**Calculated volume per atom and formation energy for crystals that contain oxygen**

Below are calculated values of the volume per atom and formation energy for 16 crystals that contain oxygen. The method throughout was PBEsol, run in Quantum ESPRESSO 7.5.

```
crystal     structure  volume per atom (Å³)  formation energy (eV/atom)
Li2FeCoO4        C2/m                 7.939                      −1.606
VO2            P2_1/c                 9.004                      −2.376
LiAgH2O2         Pma2                 9.245                      −1.010
V2MoO6       P4_2/mnm                 9.942                      −2.298
LaScAl2O6       I-42m                10.066                      −3.294
CoAsO3            R3c                10.359                      −0.988
LiScRu2O6       I-42m                10.687                      −1.644
Sc3Ga3WO12         R3                10.758                      −2.628
HfZn2SnO6          R3                11.422                      −2.158
AlGaHg2O4       P-3m1                12.546                      −1.549
AlO            I4/mmm                12.859                      −2.368
Ca6GeO8         Fm-3m                13.681                      −2.829
MgZnCd2O4       P-4m2                13.873                      −1.511
ZrWMoO8            Cm                16.531                      −2.451
HfSiO4          F-43m                23.111                      −3.100
K2Na2Br2O      I4/mmm                27.438                      −1.455
```

The formation energy is highest for CoAsO3 (−0.988 eV/atom) and lowest for LaScAl2O6 (−3.294 eV/atom). Volume per atom and formation energy do not appear to be connected in any clear way across these crystals.